The table below lists densities of states near the Fermi level for 11 crystals of space group Amm2, calculated with PBE in CP2K. The mean atomic mass needs no calculation. It is fixed by the formula.

```
crystal      mean atomic mass (u)  DOS within 0.2 eV of the Fermi level (states/eV per atom)
Ta2VCN2                     75.48                                                      0.214
Pd4Pt2Si2Ge                104.96                                                      0.216
Ta3CN2                      97.15                                                      0.222
SiC                         20.05                                                      0.244
AuSbSeS                    107.44                                                      0.249
Hf2In3Au3                  161.54                                                      0.503
Zr2In3Au3                  139.73                                                      0.552
Zr3RuW2Si3                  91.85                                                      0.554
Pd3PtRu2Si3                 88.97                                                      0.572
Ni2CuSn                     74.91                                                      0.640
Ti2In3Au3                  128.89                                                      0.687
```

Ti2In3Au3 has the highest density of states near the Fermi level, 0.687 states/eV per atom, and Ta2VCN2 the lowest, 0.214 states/eV per atom. Knowing density of states near the Fermi level gives no clear indication of mean atomic mass for these crystals. Replacing one element by the next heavier one in its group lowers density of states near the Fermi level each time: Ti2In3Au3 0.687 states/eV per atom, Zr2In3Au3 0.552 states/eV per atom, Hf2In3Au3 0.503 states/eV per atom. Of the crystals, 3 contain carbon. Their density of states near the Fermi level averages 0.227 states/eV per atom, against 0.497 states/eV per atom for the remainder.